Calculated band gaps of crystals that contain oxygen

For 14 crystals that contain oxygen, the band gaps listed here were calculated with vdW-DF-C09, using SIESTA 5.4.2. The crystal structures had been relaxed with PBEsol before these calculations. The mean atomic mass is given by the chemical formula alone and was not calculated.

| crystal | structure | mean atomic mass (u) | band gap (eV) |
|---|---|---|---|
| CsLaTaFeO6 | F-43m | 60 | 0.00 |
| La2ScFeO6 | P4/mmm | 47 | 0.00 |
| Ba2NbFeO6 | P4/mmm | 52 | 0.00 |
| Ti2O3 | R-3c | 29 | 0.00 |
| K2CaTiO4 | Pmm2 | 29 | 0.32 |
| Cu2O | Pn-3m | 48 | 0.54 |
| BiFeO3 | R3c | 63 | 0.81 |
| In2O3 | Pbcn | 56 | 0.92 |
| In2O3 | R-3c | 56 | 1.03 |
| ZrTiGe2O8 | P2/m | 34 | 1.14 |
| AlCuO2 | P6_3/mmc | 31 | 2.03 |
| ZrHf2TiO8 | P2/m | 52 | 2.30 |
| YNbO4 | P2_1 | 41 | 2.49 |
| HfO2 | Pbca | 70 | 3.92 |

Here the mean atomic mass and the band gap appear to vary independently of each other. On average, the band gap is 0.20 eV for the 4 crystals that contain iron, against 1.47 eV for the rest.